## Crystals of space group I4/mmm that contain oxygen: density and volume per atom

This table gives the density and volume per atom of 13 crystals of space group I4/mmm that contain oxygen as calculated with PBE in VASP 6.6.1. The mean atomic mass is given for reference and is obtained from the formula alone.

| crystal | density (g/cm³) | mean atomic mass (u) | volume per atom (Å³) |
|---|---|---|---|
| Sr2TlO2 | 4.61 | 82.3 | 29.6 |
| Tl2CuO4 | 9.70 | 76.6 | 13.1 |
| MgNb2O4 | 3.50 | 39.2 | 18.6 |
| Na2Nb2O | 4.25 | 49.6 | 19.4 |
| SrSn2O3 | 5.65 | 62.2 | 18.3 |
| Zn5O2 | 5.33 | 51.3 | 16.0 |
| MgZn4O | 4.29 | 50.3 | 19.5 |
| MgO | 3.50 | 20.2 | 9.6 |
| Ga2O3 | 4.71 | 37.5 | 13.2 |
| SrTi2O4 | 5.07 | 35.3 | 11.6 |
| ScSi2O3 | 3.41 | 24.9 | 12.1 |
| La3O2 | 3.77 | 89.7 | 39.6 |
| Li2Zr2O3 | 4.22 | 34.9 | 13.7 |

- The volume per atom spans from 9.6 Å³ for MgO to 39.6 Å³ for La3O2.
- In most pairs of crystals, the one with the higher mean atomic mass also has the larger volume per atom.
- The tendency does not hold for Tl2CuO4 compared with MgNb2O4. With 76.6 u its mean atomic mass is higher than the 39.2 u of MgNb2O4, while its volume per atom of 13.1 Å³ is smaller than 18.6 Å³.

PBE usually gives volumes slightly larger than measured, and so densities slightly too low.